The table below lists the gap between filled and empty levels and outward shift of the neighbours of 17 point defects in crystals that contain selenium, as calculated with PBEsol in VASP.

| crystal | crystal structure | defect | gap between filled and empty levels (eV) | mean outward shift of neighbours (Å) |
|---|---|---|---|---|
| MgCdSeS | Pmm2 | S-on-Se antisite (site 1 of 3), cell of 24 atoms | 1.55 | -0.090 |
| GaIn2Cu3Se6 | P-4m2 | In vacancy, cell of 23 atoms | 0.00 | -0.194 |
| Pt2SnSe3S3 | – | S vacancy (site 3 of 3), sheet, cell of 26 atoms | 0.40 | -0.003 |
| RuSe2 | Pa-3 | Ru vacancy, cell of 23 atoms | 0.00 | 0.025 |
| Cd2TeSe | R3m | Te vacancy, cell of 27 atoms | 0.87 | -0.399 |
| ZnCdHgSe3 | Imm2 | Zn vacancy, cell of 29 atoms | 0.00 | -0.093 |
| Al2Se3 | Cc | Se vacancy (site 1 of 3), cell of 29 atoms | 1.84 | -0.394 |
| Zn3SeS2 | C222_1 | S vacancy (site 2 of 2), cell of 23 atoms | 1.73 | -0.101 |
| NaSbTeSe | R3m | Sb-on-Na antisite, cell of 28 atoms | 0.00 | -0.129 |
| ZnCd3Se2S2 | R3m | Zn-on-Cd antisite (site 1 of 3), cell of 32 atoms | 0.67 | -0.146 |
| MgZn4SeS4 | R3m | Se-on-S antisite (site 3 of 4), cell of 30 atoms | 1.62 | 0.088 |
| CdCu2GeSe4 | I-42m | Cd vacancy, cell of 31 atoms | 0.00 | -0.241 |
| ZnHgTeSe | R3m | Te-on-Zn antisite, cell of 28 atoms | 0.08 | 0.227 |
| Bi2SeO2 | I4/mmm | O vacancy, cell of 24 atoms | 0.57 | -0.032 |
| Hg2TeSe | P3m1 | Hg-on-Te antisite, cell of 36 atoms | 0.00 | 0.115 |
| SnSeS | R3m | Se-on-Sn antisite (site 2 of 2), cell of 24 atoms | 0.43 | -0.041 |
| Zn5TeSeS3 | Imm2 | Zn vacancy (site 2 of 5), cell of 29 atoms | 0.27 | -0.328 |

Within this set of crystals, the gap between filled and empty levels gives no reliable indication of the outward shift of the neighbours.